**Crystals that contain magnesium: elastic constant C12, minimum optical phonon frequency, formation energy and elastic constant C11**

6 crystals that contain magnesium were calculated with PET-OMat-S in UPET. The table gives their elastic constant C12, minimum optical phonon frequency, formation energy and elastic constant C11.

```
crystal               C12 (GPa)  min. optical phonon at Γ (cm⁻¹)  formation energy (eV/atom)  C11 (GPa)
Mg3PH3 (Pm-3m)             23.4                             −277                      −0.137     111.51
CsMg4P3 (P4/mmm)           16.0                               35                      −0.671      86.16
Li2MgGe2Pb (R3m)           25.1                               46                      −0.163      68.05
MgAgN (half-Heusler)       61.5                              126                       0.213     172.20
Mg4MnN4 (P-43m)            68.2                              143                      −0.143     204.24
Mg4MoN4 (P-43m)            72.4                              171                      −0.279     243.49
```

No clear relation between formation energy and elastic constant C12 appears in this table. Of all entries, MgAgN reaches the highest formation energy (0.213 eV/atom), while CsMg4P3 has the lowest (−0.671 eV/atom).

Where the phonon table shows a negative frequency, read it as imaginary. The structure in that form is not stable.